### Computed net spin moment per atom, degree of spin polarisation near the Fermi level and volume per atom for crystals that contain silicon

Calculated net spin moment per atom, degree of spin polarisation near the Fermi level and volume per atom for 6 crystals that contain silicon follow. Method: PBE, program: Quantum ESPRESSO. The mean atomic mass column comes from the chemical formula, not from the calculations.

| crystal | structure | mean atomic mass (u) | net moment per atom (μB) | degree of spin polarisation (%) | volume per atom (Å³) |
|---|---|---|---|---|---|
| CoPtRu2Si4 | Pm | 71.1 | 0.043 | 22 | 13.510 |
| La2MnCoSi2 | P-4m2 | 74.6 | 0.150 | 38 | 20.348 |
| CoSi | CsCl type | 43.5 | 0.276 | 56 | 10.766 |
| Ru3Si | Fm-3m | 82.8 | 0.445 | 10 | 13.648 |
| CoNiSi | half-Heusler | 48.6 | 0.529 | 68 | 12.920 |
| Fe6SiGe | P4/mmm | 54.5 | 1.597 | 59 | 11.707 |

Crystals with a higher mean atomic mass mostly have a larger volume per atom as well. An exception: Ru3Si has a higher mean atomic mass than La2MnCoSi2 (82.8 u, 74.6 u), while its volume per atom of 13.648 Å³ is smaller than the 20.348 Å³ of La2MnCoSi2. Volume per atom ranges from 10.766 Å³ for CoSi to 20.348 Å³ for La2MnCoSi2.